Films that contain mercury: calculated surface energy and mean nearest-neighbour distance

We report the surface energy and mean nearest-neighbour distance of 10 films that contain mercury. Every value results from a calculation with PET-OMAD-S in UPET.

```
crystal            crystal structure   film  surface energy (J/m²)  mean nearest-neighbour distance (Å)
ZnCd2Hg2S5(010)                   Cm  6.1 Å                  0.375                                2.400
Mg2Hg2SeS3(11-20)                R3m  6.3 Å                  0.408                                2.434
HgGeSe2(100)                  Pmn2_1  3.9 Å                  0.236                                2.484
ZnHgTeSe(11-20)                  R3m  4.4 Å                  0.138                                2.495
CdHg2Se2S(100)                Cmc2_1  6.4 Å                  0.188                                2.553
HgSe(10-10)                 wurtzite  7.5 Å                  0.151                                2.580
HgCdTe2(11-20)                  P3m1  6.8 Å                  0.195                                2.763
HgPt3(111)                Cu3Au type  6.9 Å                  1.206                                2.763
MgHg4Te5(100)                  I-4m2  6.9 Å                  0.211                                2.770
KHg2(110)                       Imma  6.5 Å                  0.317                                3.139
```

KHg2(110) has the largest mean nearest-neighbour distance in the table (3.139 Å), and ZnCd2Hg2S5(010) has the smallest mean nearest-neighbour distance (2.400 Å). The surface energy and the mean nearest-neighbour distance show no clear relation in this table.